Density and volume per atom of crystals of space group P-6m2

Using the unnamed code at the PBE level, we obtained the density and volume per atom of 19 crystals of space group P-6m2, as listed below. Mean atomic masses were taken from the formulas and are not results of the calculations.

```
crystal	density (g/cm³)	volume per atom (Å³)	mean atomic mass (u)
Pd4B	10.2	14.3	87
NbPdSe3	5.4	27.0	87
Ni3Si	6.1	13.9	51
Ni2Pt3	16.5	14.1	141
Si2Sn	4.6	20.9	58
CdBr3	3.7	39.7	88
Mg8H	1.7	20.8	22
Be7Te	3.5	11.5	24
Os3H2	19.3	9.9	115
Si3Ge2	4.6	16.5	46
Cu3Sn2	7.2	19.7	86
ScAl4N	2.4	19.2	28
LiTaBe2N3	5.4	10.8	35
Al2Pt	8.2	16.8	83
MgZn2TeSe2	4.7	26.1	73
MgTiN	2.8	16.8	29
K2HBr	2.1	31.1	40
Li	0.6	20.3	7
ZrAl5N6	4.5	9.5	26
```

Across the table, density and mean atomic mass broadly rise together. One departure from this trend involves Ni3Si and CdBr3: although the density of Ni3Si is higher (6.1 g/cm³ versus 3.7 g/cm³), its mean atomic mass, 51 u, is lower than that of CdBr3, 88 u. A larger volume per atom (39.7 Å³ against 13.9 Å³) makes CdBr3 the less dense of the two, although its atoms are heavier than those of Ni3Si. This follows from density being the mean atomic mass over the volume per atom. Of all entries, Os3H2 has the highest density (19.3 g/cm³) and Li the lowest (0.6 g/cm³).